Using GFN1-xTB in tblite, we calculated the Debye temperature, elastic constant C44, Poisson's ratio and shear modulus of 16 crystals that contain carbon, and the results are collected in the table below.

```
crystal     structure  elastic Debye temperature (K)  C44 (GPa)  Poisson's ratio  shear modulus (GPa)
Ge7C5              R3                          497.9      53.33            0.249                 73.2
V5CN4            I4/m                          575.1      70.38            0.308                 78.8
HfV3C4          Pm-3m                          580.6      76.28            0.287                113.3
V4CN3           Pm-3m                          605.2      78.26            0.295                 87.2
NbSi3C4         P-4m2                          662.5      83.73            0.294                 81.3
ZrV3C4          Pm-3m                          678.1      84.91            0.282                119.1
GeC          wurtzite                          624.9      90.28            0.222                109.1
Si5PbC6          P31m                          709.8      93.87            0.240                117.1
HfTiV2C2N2     P4/mmm                          587.7      96.27            0.282                117.3
VC          rock salt                          707.0      98.10            0.272                115.4
Ti3CN2          P-3m1                          719.7     108.26            0.300                113.3
Ti5C2N3          R-3m                          728.9     109.57            0.298                115.2
Ti4CN3          Pm-3m                          729.7     116.60            0.295                116.5
Ti4VC5           R-3m                          782.8     134.43            0.285                132.2
Si4PbC5           I-4                          685.9     154.10            0.236                118.5
Si4SnC5           I-4                          783.6     157.30            0.242                120.3
```

As a loose trend, the Debye temperature is higher in those crystals whose elastic constant C44 is higher. One pair that breaks the pattern is HfTiV2C2N2 and NbSi3C4. Although HfTiV2C2N2 has a higher elastic constant C44 (96.27 GPa, compared with 83.73 GPa for NbSi3C4), its Debye temperature is lower (587.7 K, compared with 662.5 K). If the table is split in two, the 4 crystals that contain silicon average 122.25 GPa in elastic constant C44, while the remaining ones average 93.06 GPa. Si4SnC5 has the highest elastic constant C44 in the table, 157.30 GPa, and Ge7C5 the lowest elastic constant C44, 53.33 GPa. Although HfTiV2C2N2 and VC barely differ in elastic constant C44 (96.27 GPa and 98.10 GPa), their Debye temperature is clearly different (587.7 K and 707.0 K).